**Density of states near the Fermi level and formation energy of crystals that contain tungsten**

The table lists the density of states near the Fermi level and formation energy of 17 crystals that contain tungsten, calculated with PBEsol in Quantum ESPRESSO 7.5.

```
crystal            DOS within 0.2 eV of the Fermi level (states/eV per atom)  formation energy (eV/atom)
W2Si3C5 (R3m)                                                           0.27                      0.1172
TiTaW2 (Pmmm)                                                           1.18                     -0.0260
WMoO5 (Amm2)                                                            0.31                     -2.0610
ZrWO4 (P4/mmm)                                                          0.58                     -2.4735
TaNb3W4 (Cmmm)                                                          0.66                     -0.0426
AlW2N (P6_3/mmc)                                                        0.50                     -0.1221
ZrWMo2N4 (P2/m)                                                         0.44                     -0.8368
ZrTiW2N4 (Pmm2)                                                         0.48                     -1.0056
TaNb2W5 (I4/mmm)                                                        0.45                     -0.0759
VWCO (P3m1)                                                             0.88                     -0.5455
TiWSi2 (Imm2)                                                           0.36                     -0.3781
CrWSi4 (C2/m)                                                           0.13                     -0.4382
WMoN (Imma)                                                             0.50                     -0.3596
NbW3 (Cu3Au type)                                                       1.42                      0.5031
WMo3 (Immm)                                                             0.56                     -0.0068
NbW4 (I4/mmm)                                                           0.34                     -0.0508
WMoB8 (C2/m)                                                            0.09                     -0.1846
```

The density of states near the Fermi level is highest for NbW3 and lowest for WMoB8. We find no clear link between the density of states near the Fermi level and the formation energy in this set. For the 3 crystals that contain silicon, the mean density of states near the Fermi level is 0.25 states/eV per atom. The remaining crystals average 0.60 states/eV per atom.